This table gives 6 crystals that contain tellurium with their refractive index, band gap and static permittivity, calculated in VASP with PBEsol.

| crystal | long-wavelength refractive index | band gap (eV) | static relative permittivity |
|---|---|---|---|
| BaSrMgTeO6 (F-43m) | 2.0 | 2.3 | 19.14 |
| KNaTe (P4/nmm) | 2.1 | 2.0 | 8.86 |
| Mg6TeSe5 (P31m) | 2.2 | 2.4 | 7.53 |
| MgZnTeSe (P3m1) | 2.6 | 1.6 | 9.26 |
| Y2TeO2 (I4/mmm) | 2.7 | 1.0 | 22.65 |
| YTlTeS (C2/m) | 3.2 | 1.3 | 24.88 |

The band gap of Mg6TeSe5, 2.4 eV, is the largest in the table. That of Y2TeO2, 1.0 eV, is the smallest. A higher refractive index generally goes with a smaller band gap here, though not in every case. Compare Mg6TeSe5 and BaSrMgTeO6. Mg6TeSe5 has a higher refractive index (2.2 vs 2.0), but its band gap is larger: 2.4 eV vs 2.3 eV. Mean band gap: 2.1 eV for the 3 crystals that contain magnesium, 1.4 eV for the others. PBEsol usually gives band gaps smaller than measured.